**Fermi velocity, density of states near the Fermi level and lattice parameter a of crystals with the fcc structure**

Below are 8 crystals with the fcc structure. For each, Fermi velocity, density of states near the Fermi level and lattice parameter a were computed with TPSS in VASP 6.6.1.

| crystal | mean Fermi velocity (×10⁵ m/s) | DOS within 0.2 eV of the Fermi level (states/eV per atom) | a (Å) |
|---|---|---|---|
| Ag | 14.18 | 0.3 | 4.0892 |
| Co | 3.95 | 1.1 | 3.4859 |
| Pt | 4.15 | 1.8 | 3.9449 |
| Sn | 14.65 | 0.5 | 4.7710 |
| Ni | 2.98 | 1.5 | 3.4742 |
| In | 14.50 | 0.5 | 4.7039 |
| Ru | 6.85 | 1.1 | 3.7863 |
| Cr | 3.32 | 1.7 | 3.5823 |

Sn has the largest lattice parameter a in the table, 4.7710 Å. Ni has the smallest lattice parameter a, 3.4742 Å. Fermi velocity and lattice parameter a go together, as a rule. A higher Fermi velocity mostly comes with a larger lattice parameter a. Co breaks the tendency. With 3.95 ×10⁵ m/s, its Fermi velocity is higher than the 3.32 ×10⁵ m/s of Cr. Its lattice parameter a of 3.4859 Å is smaller than the 3.5823 Å of Cr.